We calculate the electronic permittivity and band gap of 10 crystals of space group Pm-3m with PBEsol, using VASP, and collect the results in the table below.

```
crystal   electronic relative permittivity  band gap (eV)
Na3LiH4                              3.411           3.40
Na3ClO                               2.933           2.07
CaMg3F8                              2.196           6.18
K3LiBr4                              2.756           3.97
Al3InN4                              6.115           1.94
RbNa3Br4                             2.816           3.66
Cs4HF3                               2.681           2.63
K4Cl3F                               2.282           4.85
Rb3AgBr4                             3.392           1.41
Na8SeO3                              3.666           1.56
```

The table shows a tendency for the band gap to decrease as the electronic permittivity increases. Na3LiH4 departs from this tendency. Its electronic permittivity is higher than that of Na3ClO (3.411 against 2.933), but its band gap is larger (3.40 eV against 2.07 eV). Grouping the 3 crystals that contain fluorine gives a mean electronic permittivity of 2.386. Outside this group the mean is 3.584.